Listed: density, band gap and electronic permittivity of 11 crystals that contain hydrogen. All values were calculated with r2SCAN in the unnamed plane-wave code.

```json
[
  {"crystal": "Ac2AsH2Br", "structure": "P-3m1", "density (g/cm³)": 7.300, "band gap (eV)": 1.9, "electronic relative permittivity": 6.76},
  {"crystal": "Ac2PH2Br", "structure": "P-3m1", "density (g/cm³)": 6.961, "band gap (eV)": 2.0, "electronic relative permittivity": 6.50},
  {"crystal": "TaHO3", "structure": "R-3c", "density (g/cm³)": 8.565, "band gap (eV)": 2.9, "electronic relative permittivity": 5.98},
  {"crystal": "Li4HN", "structure": "I4_1/a", "density (g/cm³)": 1.238, "band gap (eV)": 2.5, "electronic relative permittivity": 4.60},
  {"crystal": "MgH2", "structure": "Pa-3", "density (g/cm³)": 1.594, "band gap (eV)": 3.2, "electronic relative permittivity": 4.12},
  {"crystal": "AlHO2", "structure": "Pmn2_1", "density (g/cm³)": 3.532, "band gap (eV)": 6.9, "electronic relative permittivity": 3.01},
  {"crystal": "Ca2PH3O6", "structure": "P-62m", "density (g/cm³)": 2.793, "band gap (eV)": 2.1, "electronic relative permittivity": 2.98},
  {"crystal": "K2MgH4", "structure": "I4/mmm", "density (g/cm³)": 1.626, "band gap (eV)": 4.0, "electronic relative permittivity": 2.96},
  {"crystal": "CsRb3H4", "structure": "Pm-3m", "density (g/cm³)": 2.851, "band gap (eV)": 2.9, "electronic relative permittivity": 2.70},
  {"crystal": "Cs2AsPH4O8", "structure": "Pm", "density (g/cm³)": 3.480, "band gap (eV)": 5.1, "electronic relative permittivity": 2.41},
  {"crystal": "H4NF", "structure": "P6_3mc", "density (g/cm³)": 1.011, "band gap (eV)": 6.6, "electronic relative permittivity": 1.74}
]
```

A tendency is seen for the electronic permittivity to be lower in crystals whose band gap is larger. Against the tendency, the electronic permittivity of AlHO2 is higher than that of CsRb3H4 (3.01 against 2.70), although AlHO2 has the larger band gap (6.9 eV against 2.9 eV). TaHO3 and Ca2PH3O6 likewise depart from the tendency. The band gap of TaHO3 is larger (2.9 eV against 2.1 eV), but its electronic permittivity, at 5.98, is higher than the 2.98 of Ca2PH3O6. The highest electronic permittivity in the table is found for Ac2AsH2Br (6.76), the lowest for H4NF (1.74).